**Calculated electron affinity and band gap of sheets that contain carbon**

This table gives calculated electron affinity and band gap for 6 sheets that contain carbon. The calculations used revTPSS and were run in VASP. All structures had been relaxed with PBE before these calculations.

| crystal | electron affinity (eV) | band gap (eV) |
|---|---|---|
| B2CS | 3.31 | 1.43 |
| GeC | 2.68 | 2.19 |
| SiGe3C4 | 2.62 | 2.30 |
| GeSiC2 | 2.55 | 2.41 |
| Si3GeC4 | 2.51 | 2.49 |
| SiC | 2.41 | 2.65 |

The band gap is largest for SiC (2.65 eV) and smallest for B2CS (1.43 eV). Ranking by band gap gives precisely the opposite sequence to ranking by electron affinity.